## Electron affinity, ionisation energy and band gap of films with (11-20) faces

This table gives electron affinity, ionisation energy and band gap for 17 films with (11-20) faces. Calculations done in SIESTA 5.4.2 at the LDA level. Structures were relaxed beforehand with a different method, PBEsol.

```
crystal             crystal structure             film  electron affinity (eV)  ionisation energy (eV)  band gap (eV)
Ge3Sn(11-20)                      R3m  8.3 Å, H-capped                     3.7                    4.50           0.76
Zn2TeS(11-20)                     R3m            8.1 Å                     3.6                    5.68           2.06
AlGaO3(11-20)                     R3c            4.9 Å                     5.1                    7.09           1.99
Pb5SeS4(11-20)                   R-3m            4.2 Å                     3.3                    4.88           1.62
Y2Ni2BiSb(11-20)                  R3m            4.5 Å                     3.0                    3.45           0.48
ScGaO3(11-20)                     R3c            5.2 Å                     3.9                    6.78           2.88
In5As3P2(11-20)                   R3m            4.2 Å                     3.7                    5.36           1.64
Zn4CdS5(11-20)                    R3m            7.7 Å                     3.8                    6.39           2.55
TiSiC2(11-20)                     R3m            7.9 Å                     3.6                    4.24           0.64
Al3In2SbAs4(11-20)                R3m            6.3 Å                     4.9                    5.24           0.34
Y2ScAlN4(11-20)                   R3m            8.1 Å                     2.5                    3.01           0.47
GaInP2(11-20)                    P3m1            6.0 Å                     4.6                    5.58           1.01
Al2GaAs2P(11-20)                 P3m1            7.9 Å                     4.3                    5.44           1.09
Al2SbAs(11-20)                    R3m           10.5 Å                     4.6                    5.02           0.46
MgZn2S3(11-20)                   P3m1            7.7 Å                     3.3                    6.19           2.90
Ga3In2P5(11-20)                   R3m            5.9 Å                     5.0                    5.45           0.43
Si3Sn(11-20)                     P3m1  8.0 Å, H-capped                     3.3                    4.84           1.52
```

Where the ionisation energy is higher, the band gap is mostly larger as well. Ga3In2P5(11-20) is an exception with respect to Si3Sn(11-20). Its ionisation energy is higher (5.45 eV against 4.84 eV), but its band gap is smaller (0.43 eV against 1.52 eV).